**Computed maximum atomic spin moment and gap between filled and empty levels across a set of point defects in crystals that contain silicon**

All values of maximum atomic spin moment and gap between filled and empty levels in this table come from PBEsol calculations performed with Quantum ESPRESSO on 15 point defects in crystals that contain silicon.

\begin{tabular}{lrrrr}
\hline
crystal & crystal structure & defect & max. spin moment of an atom (μB) & gap between filled and empty levels (eV) \\
\hline
SiGe5N8 & I-4 & Ge vacancy (site 2 of 2), cell of 27 atoms & 0.49 & 0.000 \\
SiCO4 & I4\_1md & 25\% Ga & 0.26 & 0.000 \\
ZnSiO3 & R3m & 16.7\% N & 0.48 & 0.000 \\
Si2GeN4 & Pm & 4.17\% C & 0.37 & 0.473 \\
SiO2 & P1 & 12.5\% Bi & 0.24 & 0.502 \\
Si3Ge3N8 & P-6 & Si vacancy, cell of 41 atoms & 0.65 & 0.000 \\
Hf2SiSnO8 & I-4m2 & In-doped, cell of 48 atoms & 0.10 & 0.000 \\
Si3N4 & P6\_3/m & 3.12\% C & 0.37 & 0.924 \\
ZnSiN2 & R3m & 7.14\% C, −1.2\% biaxial strain in the (0001) plane & 0.18 & 0.000 \\
HfSi2SnO8 & I-4m2 & B-doped, cell of 36 atoms & 0.16 & 0.134 \\
Si3H & – & H vacancy, sheet, cell of 31 atoms & 0.22 & 0.290 \\
BaSi6N8 & Imm2 & 12.5\% C & 0.34 & 0.257 \\
Tl2SiF6 & Fm-3m & Hg-doped, cell of 36 atoms & 0.46 & 0.377 \\
SiGeN2O & Cc & 25\% Ga & 0.18 & 0.000 \\
Mg2SiGeN4 & P2\_1 & C-doped, cell of 32 atoms & 0.39 & 0.563 \\
\hline
\end{tabular}

No clear relation between the maximum atomic spin moment and the gap between filled and empty levels is apparent in this table.